# Calculated longitudinal speed of sound, elastic constant C33 and elastic constant C13 for crystals of space group R-3

This memo reports longitudinal speed of sound, elastic constant C33 and elastic constant C13 for 18 crystals of space group R-3. All values come from PET-MAD-S 1.6 calculations in UPET.

| crystal | longitudinal speed of sound (km/s) | C33 (GPa) | C13 (GPa) |
|---|---|---|---|
| Li2MoGeS6 | 5.3 | 118.12 | 43 |
| MgSnO3 | 7.0 | 252.30 | 81 |
| TiZnBr6 | 3.2 | 69.97 | 18 |
| LiBiCl6 | 2.9 | 37.55 | 10 |
| Al6Ru | 7.3 | 204.92 | 76 |
| HfZnF6 | 2.9 | 70.15 | 17 |
| Zr3CN | 6.8 | 311.72 | 99 |
| NbGaBr6 | 2.1 | 18.91 | 5 |
| TiCu2WO6 | 6.7 | 273.20 | 155 |
| LiBiBr6 | 2.0 | 27.95 | 11 |
| TiZnCl6 | 4.5 | 84.01 | 22 |
| HfCu2WO6 | 6.0 | 251.54 | 167 |
| Li2VSbO6 | 7.9 | 300.54 | 116 |
| Li2MoGeSe6 | 3.7 | 92.76 | 37 |
| GaInS3 | 5.2 | 138.89 | 54 |
| LiBiF6 | 3.1 | 59.35 | 13 |
| TiZnI6 | 2.8 | 59.29 | 16 |
| Al6Ag | 6.0 | 151.72 | 61 |

The longitudinal speed of sound ranges from 2.0 km/s for LiBiBr6 up to 7.9 km/s for Li2VSbO6. The elastic constant C33 and the longitudinal speed of sound mostly increase together across the table. Compare TiCu2WO6 and Al6Ru. The elastic constant C33 of TiCu2WO6 is higher, 273.20 GPa against 204.92 GPa, yet its longitudinal speed of sound of 6.7 km/s is lower than the 7.3 km/s of Al6Ru. Splitting the table, the 3 crystals that contain bromine give a mean longitudinal speed of sound of 2.4 km/s, the remaining ones 5.2 km/s. Moving one element down its group, the longitudinal speed of sound falls at each step: TiZnCl6 4.5 km/s, TiZnBr6 3.2 km/s, TiZnI6 2.8 km/s.